Below are 16 crystals of space group I-4 that contain selenium with their lattice parameter c, longitudinal speed of sound and Young's modulus. The values come from PBEsol calculations in GPAW 26.7.0. The mean atomic mass column is obtained from the formula, not from the calculations.

| crystal | c (Å) | longitudinal speed of sound (km/s) | mean atomic mass (u) | Young's modulus (GPa) |
|---|---|---|---|---|
| Cd4TeSeS2 | 12.040 | 3.735 | 90 | 44 |
| CaMgInAgSe4 | 11.747 | 3.604 | 75 | 24 |
| Ga4SiGeSe2 | 11.555 | 4.694 | 67 | 83 |
| GaCuHg2Se4 | 11.545 | 3.525 | 106 | 55 |
| Ga4Ge2SeS | 11.472 | 4.658 | 67 | 83 |
| Ga4Si2SeS | 11.388 | 5.214 | 56 | 88 |
| ZnGaInSe4 | 11.356 | 3.575 | 81 | 56 |
| Ga2CuAgSe4 | 11.206 | 4.167 | 78 | 63 |
| CdCuAgSiSe4 | 11.193 | 4.038 | 78 | 54 |
| Li2AlInSe4 | 11.174 | 3.748 | 59 | 39 |
| Al2CuAuSe4 | 11.167 | 4.176 | 79 | 60 |
| ZnAlGaSe4 | 10.904 | 4.002 | 68 | 64 |
| NaGa2AgSe4 | 10.637 | 3.591 | 73 | 31 |
| LiZnPSe4 | 9.324 | 3.174 | 60 | 30 |
| CaGa2Se4 | 8.200 | 3.261 | 71 | 39 |
| CaAl2Se4 | 8.156 | 3.608 | 59 | 40 |

Ga4Si2SeS has the highest Young's modulus in the table (88 GPa) and CaMgInAgSe4 the lowest (24 GPa). There is a general tendency for the longitudinal speed of sound to increase with the Young's modulus. Compare ZnGaInSe4 with Li2AlInSe4: the Young's modulus is 56 GPa and 39 GPa respectively, so ZnGaInSe4 has the higher Young's modulus, yet its longitudinal speed of sound is lower (3.575 km/s against 3.748 km/s). Splitting the table, the 3 crystals that contain silicon average 75 GPa in Young's modulus, while the others average 48 GPa.